## Formation energy, effective electron mass and mean nearest-neighbour distance of crystals that contain caesium

This entry holds the formation energy, effective electron mass and mean nearest-neighbour distance of 13 crystals that contain caesium, as calculated with rev-vdW-DF2 in CP2K.

```json
[
  {"crystal": "Cs2PtF6 (P-3m1)", "formation energy (eV/atom)": -2.254, "electron mass (mₑ)": 3.529, "mean nearest-neighbour distance (Å)": 2.239},
  {"crystal": "Cs2Pd2PtSe4 (Fmmm)", "formation energy (eV/atom)": -0.701, "electron mass (mₑ)": 1.083, "mean nearest-neighbour distance (Å)": 2.784},
  {"crystal": "Cs2PdPt2Se4 (Fmmm)", "formation energy (eV/atom)": -0.682, "electron mass (mₑ)": 0.823, "mean nearest-neighbour distance (Å)": 2.772},
  {"crystal": "CsRbYTlCl6 (F-43m)", "formation energy (eV/atom)": -2.122, "electron mass (mₑ)": 0.699, "mean nearest-neighbour distance (Å)": 2.934},
  {"crystal": "CsRbPdBr5F (Imm2)", "formation energy (eV/atom)": -1.416, "electron mass (mₑ)": 0.592, "mean nearest-neighbour distance (Å)": 2.651},
  {"crystal": "CsLi2Cl3 (Cmcm)", "formation energy (eV/atom)": -2.059, "electron mass (mₑ)": 0.427, "mean nearest-neighbour distance (Å)": 2.533},
  {"crystal": "CsAg2Cl3 (Cmcm)", "formation energy (eV/atom)": -1.103, "electron mass (mₑ)": 0.426, "mean nearest-neighbour distance (Å)": 2.744},
  {"crystal": "CsSrBrCl2 (P4mm)", "formation energy (eV/atom)": -2.428, "electron mass (mₑ)": 0.389, "mean nearest-neighbour distance (Å)": 3.059},
  {"crystal": "Cs2Ca2BrCl5 (Cmmm)", "formation energy (eV/atom)": -2.482, "electron mass (mₑ)": 0.374, "mean nearest-neighbour distance (Å)": 2.935},
  {"crystal": "CsSrBr2Cl (Pm)", "formation energy (eV/atom)": -2.351, "electron mass (mₑ)": 0.366, "mean nearest-neighbour distance (Å)": 3.103},
  {"crystal": "CsRbTlBiCl6 (F-43m)", "formation energy (eV/atom)": -1.564, "electron mass (mₑ)": 0.287, "mean nearest-neighbour distance (Å)": 3.017},
  {"crystal": "CsRbTlSbCl6 (F-43m)", "formation energy (eV/atom)": -1.509, "electron mass (mₑ)": 0.254, "mean nearest-neighbour distance (Å)": 2.970},
  {"crystal": "CsRbCd2Br6 (Fm-3m)", "formation energy (eV/atom)": -1.484, "electron mass (mₑ)": 0.142, "mean nearest-neighbour distance (Å)": 3.000}
]
```

The largest effective electron mass in the table belongs to Cs2PtF6 (3.529 mₑ), the smallest to CsRbCd2Br6 (0.142 mₑ). In most pairs of crystals, the one with the larger effective electron mass has the smaller mean nearest-neighbour distance. The tendency does not hold for Cs2Pd2PtSe4 and CsLi2Cl3. Although Cs2Pd2PtSe4 has the larger effective electron mass, 1.083 mₑ compared with 0.427 mₑ, its mean nearest-neighbour distance of 2.784 Å is larger than the 2.533 Å of CsLi2Cl3.